### Band gaps calculated for crystals of space group P3m1 that contain oxygen

For 12 crystals of space group P3m1 that contain oxygen we have calculated the band gaps with PBEsol, using CP2K 2026.2, and the results are collected in the following table. The geometry of each crystal comes from an earlier relaxation with PBE, which is a different method from the one used here. Unlike the other columns, the mean atomic mass is not calculated but follows from the formula alone. Measured band gaps are usually larger than those obtained with PBEsol.

| crystal | band gap (eV) | mean atomic mass (u) |
|---|---|---|
| WTeSO9 | 0.00 | 41 |
| LaTiO3 | 0.00 | 47 |
| MgZn5O6 | 0.78 | 37 |
| WMoTeO9 | 1.25 | 46 |
| Ca2MgCdO4 | 1.25 | 35 |
| MgZnO2 | 1.55 | 30 |
| LaAlO3 | 1.94 | 43 |
| LaScO3 | 3.43 | 46 |
| Ba2SrZr2SnO9 | 3.79 | 54 |
| LaYO3 | 3.92 | 55 |
| La2LuYO6 | 3.95 | 64 |
| LaLuO3 | 4.01 | 72 |

Among the 6 crystals that contain lanthanum, the mean band gap is 2.88 eV. The remaining crystals have a mean of 1.44 eV. A larger band gap mostly goes together with a higher mean atomic mass in this table, although some crystals depart from this. Exceptions exist, and MgZnO2 and LaTiO3 provide one. Although MgZnO2 has the larger band gap of the two, 1.55 eV against 0.00 eV, its mean atomic mass of 30 u is lower than that of LaTiO3, 47 u.